Crystals that contain iron: density of states near the Fermi level, maximum atomic spin moment and degree of spin polarisation near the Fermi level

Listed are 9 crystals that contain iron and their density of states near the Fermi level, maximum atomic spin moment and degree of spin polarisation near the Fermi level. The calculations used PBEsol and were carried out in FLEUR. Relaxation of the structures was done earlier, using LDA. The mean atomic mass is taken from the formula of each crystal. It is not a result of the calculations.

| crystal | structure | DOS within 0.2 eV of the Fermi level (states/eV per atom) | max. spin moment of an atom (μB) | mean atomic mass (u) | degree of spin polarisation (%) |
|---|---|---|---|---|---|
| TiFeNiRe | P4mm | 1.178 | 1.478 | 87.15 | 3 |
| MnFe2Ni3 | P4/mmm | 1.047 | 2.338 | 57.12 | 8 |
| FeHSe2 | Pnnm | 0.464 | 0.643 | 53.70 | 10 |
| TiFeIrRe | P4mm | 0.741 | 1.476 | 120.54 | 15 |
| TiFeRhRe | P4mm | 0.820 | 1.551 | 98.21 | 28 |
| Fe4C | Pm-3m | 1.196 | 2.837 | 47.08 | 39 |
| FeCoIrSi | F-43m | 1.109 | 2.675 | 83.77 | 61 |
| FeO | rock salt | 0.700 | 3.502 | 35.92 | 65 |
| Fe4As | Pm-3m | 1.139 | 3.093 | 59.66 | 71 |

The maximum atomic spin moment ranges from 0.643 μB for FeHSe2 to 3.502 μB for FeO. As a rule here, the degree of spin polarisation near the Fermi level is higher in crystals whose maximum atomic spin moment is larger.

Not every crystal fits. TiFeNiRe has the larger maximum atomic spin moment (1.478 μB, against 0.643 μB for FeHSe2) but the lower degree of spin polarisation near the Fermi level (3 %, against 10 %). Likewise, MnFe2Ni3 has a larger maximum atomic spin moment than TiFeIrRe (2.338 μB against 1.476 μB), while its degree of spin polarisation near the Fermi level is lower (8 % against 15 %). The 3 crystals that contain rhenium have a mean maximum atomic spin moment of 1.502 μB. For the others, the mean is 2.515 μB.